The minimum direct gap, shear modulus and longitudinal speed of sound were calculated for 10 crystals of space group Pm. The method is PBEsol. The program is the unnamed code. Not every crystal in this list may be possible to make. The calculations do not decide this. Some exist only on paper.

| crystal | minimum direct gap (eV) | shear modulus (GPa) | longitudinal speed of sound (km/s) |
|---|---|---|---|
| Cs2Ag4IBrCl4 | 2.1 | 4.0 | 1.8 |
| Al2In2SbAs3 | 0.4 | 30.1 | 4.5 |
| Al2In2As3P | 0.8 | 34.0 | 5.0 |
| AlGaSbP | 0.4 | 37.8 | 5.2 |
| AlIn3N4 | 0.4 | 64.6 | 6.1 |
| Y3AlN4 | 1.7 | 40.9 | 6.3 |
| HfSi4GeN8 | 2.9 | 39.4 | 7.2 |
| Si7Ge | 0.3 | 59.5 | 7.9 |
| ScAl2GaN4 | 3.3 | 80.6 | 8.4 |
| Si4GeSnN8 | 2.9 | 81.8 | 8.5 |

Crystals with a higher longitudinal speed of sound mostly have a higher shear modulus. The tendency does not hold for HfSi4GeN8 and AlIn3N4. The longitudinal speed of sound of HfSi4GeN8 is higher (7.2 km/s, against 6.1 km/s for AlIn3N4). Its shear modulus is lower (39.4 GPa, against 64.6 GPa). Among the crystals, 5 contain nitrogen. On average, their shear modulus is 61.5 GPa. The remaining crystals average 33.1 GPa.